Basal-plane product of resistivity and mean free path, basal-plane Drude plasma energy, electron mean free path at 300 K and shear modulus of crystals of two elements

The table lists basal-plane product of resistivity and mean free path, basal-plane Drude plasma energy, electron mean free path at 300 K and shear modulus for 6 crystals of two elements. All values were calculated with r2SCAN in the unnamed code.

```
crystal,basal-plane product of resistivity and mean free path (×10⁻¹⁶ Ω m²),basal-plane Drude plasma energy (eV),electron mean free path at 300 K (nm),shear modulus (GPa)
AuSn (NiAs type),10.48,7.698,9.7,23
LuB2 (P6/mmm),10.29,5.930,11.9,183
NiSb (NiAs type),9.98,6.573,12.8,58
NbMo3 (P4/mmm),7.76,7.674,18.8,108
TiW2 (I4/mmm),5.73,6.811,5.9,48
Nb2Mo (P-3m1),5.49,8.130,7.0,55
```

NbMo3 has the longest electron mean free path at 300 K in the table, at 18.8 nm. TiW2 has the shortest, at 5.9 nm. Sorting by the shear modulus roughly sorts the crystals by the electron mean free path at 300 K as well, in the same direction. LuB2 and NiSb go against the tendency. The shear modulus is higher for LuB2, at 183 GPa against 58 GPa. Its electron mean free path at 300 K is still shorter, at 11.9 nm against 12.8 nm.